Listed below are 9 gallium vacancies with their defect formation energy, maximum shift of a host atom and outward shift of the neighbours. All values were computed with r2SCAN using the unnamed plane-wave code.

```
crystal     crystal structure                                              defect  defect formation energy (eV)  max. shift of a host atom (Å)  mean outward shift of neighbours (Å)
Ga4AsP3                  Amm2          Ga vacancy (next to 4 P), cell of 31 atoms                          4.70                           0.06                                -0.032
ScZrGa2Ge2               Amm2          Ga vacancy (site 1 of 2), cell of 35 atoms                          0.80                           0.14                                -0.052
LaGa3Cu                  I4mm          Ga vacancy (5-fold site), cell of 24 atoms                          1.87                           0.16                                -0.109
Zn3Ga2Se6                  R3          Ga vacancy (site 2 of 2), cell of 43 atoms                          4.63                           0.17                                -0.134
Ga3InAs4                 Amm2          Ga vacancy (site 2 of 2), cell of 31 atoms                          3.71                           0.22                                -0.149
Al2Ga2SnO8               C2/m                        Ga vacancy, cell of 38 atoms                         10.47                           0.31                                 0.169
GaInN2                     Cm          Ga vacancy (site 2 of 3), cell of 35 atoms                          7.26                           0.34                                 0.283
YGa3Pt                  I-4m2          Ga vacancy (4-fold site), cell of 24 atoms                          0.60                           0.59                                -0.592
Ga3In2P3S3               Pmm2  Ga vacancy (next to 3 P and 1 S), cell of 32 atoms                          4.37                           1.38                                -0.403
```

Where the defect formation energy is higher, the outward shift of the neighbours is mostly larger too. The Ga vacancy in Ga3In2P3S3 and the Ga vacancy in ScZrGa2Ge2 depart from this. The Ga vacancy in Ga3In2P3S3 has the higher defect formation energy (4.37 eV against 0.80 eV), yet its outward shift of the neighbours is smaller (-0.403 Å against -0.052 Å). At the two ends of the range in defect formation energy stand the Ga vacancy in Al2Ga2SnO8, with 10.47 eV, and the Ga vacancy in YGa3Pt, with 0.60 eV. The defects are neutral. Their energies refer to atoms exchanged with the pure elements.